For 16 point defects in crystals that contain indium, the distance to the site's neighbours, change in volume per atom and maximum gap near the Fermi level were calculated with r2SCAN+D3(BJ) in the unnamed code. The results are listed in the table below.

| crystal | crystal structure | defect | mean distance to neighbours (Å) | change in volume (%) | max. gap near the Fermi level (eV) |
|---|---|---|---|---|---|
| InSbTe2S | R3m | Br-doped, cell of 35 atoms | 3.134 | 3.0 | 0.824 |
| InSb | zinc blende | Sc-doped, cell of 32 atoms | 2.827 | 0.2 | 0.483 |
| InCuTe2 | I-42d | Br-doped, cell of 32 atoms | 2.781 | 0.6 | 0.252 |
| InSiTe3 | P-31m | Bi-doped, cell of 30 atoms | 2.653 | −0.6 | 0.226 |
| InS | Pnnm | Cd-doped, cell of 32 atoms | 2.647 | −3.1 | 1.018 |
| InSe | P-6m2 | 6.25% Re | 2.459 | −1.3 | 0.338 |
| GaInAs2 | P3m1 | Zn-doped, cell of 32 atoms | 2.427 | −1.9 | 0.311 |
| Zn2In2S5 | R3m | Br-doped, cell of 36 atoms | 2.419 | 2.4 | 0.445 |
| Ga3InTeS3 | P3m1 | Zn-doped, cell of 32 atoms | 2.394 | −1.4 | 1.164 |
| Sc7InN8 | C2/m | Hf-doped, cell of 48 atoms | 2.207 | 0.1 | 0.731 |
| ScAlGa2In2N6 | Cm | C-doped, cell of 36 atoms | 2.142 | 0.6 | 0.832 |
| In2O3 | R-3c | Si-doped, cell of 30 atoms | 2.135 | 8.2 | 0.599 |
| GaInO3 | R3c | 25% Zn | 2.078 | 1.3 | 2.204 |
| InCuO2 | R-3m | 6.25% S | 1.984 | 3.4 | 0.705 |
| ScAlIn2O6 | P-6m2 | N-doped, cell of 30 atoms | 1.971 | 0.6 | 2.291 |
| Mg2InSbN4 | Pmn2_1 | As-doped, cell of 32 atoms | 1.817 | −2.1 | 1.747 |

Of the crystals listed, Si-doped In2O3 has the largest change in volume per atom, 8.2 %, and Cd-doped InS has the smallest, −3.1 %. Here the change in volume per atom and the distance to the site's neighbours do not vary together in any recognizable way.